Calculated values of effective electron masses for crystals that contain scandium

For 9 crystals that contain scandium I calculated the effective electron masses with r2SCAN, running the calculations in GPAW. The results are in the table that follows. The crystal structures used here had already been relaxed with PBEsol. The mean atomic mass is not a result of the calculations. It follows from the formula.

```json
[
  {"crystal": "KScO2", "structure": "I4_1/amd", "mean atomic mass (u)": 29, "electron mass (mₑ)": 0.839},
  {"crystal": "ScGaN2", "structure": "P3m1", "mean atomic mass (u)": 36, "electron mass (mₑ)": 0.227},
  {"crystal": "YScGaN3", "structure": "P3m1", "mean atomic mass (u)": 41, "electron mass (mₑ)": 0.376},
  {"crystal": "ScAgO2", "structure": "I4_1/amd", "mean atomic mass (u)": 46, "electron mass (mₑ)": 0.380},
  {"crystal": "ScInN2", "structure": "P4/mmm", "mean atomic mass (u)": 47, "electron mass (mₑ)": 0.143},
  {"crystal": "ScInN2", "structure": "P3m1", "mean atomic mass (u)": 47, "electron mass (mₑ)": 0.221},
  {"crystal": "ScIn3Cu4O8", "structure": "P2/m", "mean atomic mass (u)": 48, "electron mass (mₑ)": 0.535},
  {"crystal": "ScTaO4", "structure": "P2_1", "mean atomic mass (u)": 48, "electron mass (mₑ)": 2.137},
  {"crystal": "ScNiSb", "structure": "half-Heusler", "mean atomic mass (u)": 75, "electron mass (mₑ)": 0.802}
]
```

The effective electron mass ranges from 0.143 mₑ for ScInN2 (P4/mmm) to 2.137 mₑ for ScTaO4. If I sort the crystals by effective electron mass, the mean atomic masses show no clear pattern along the list.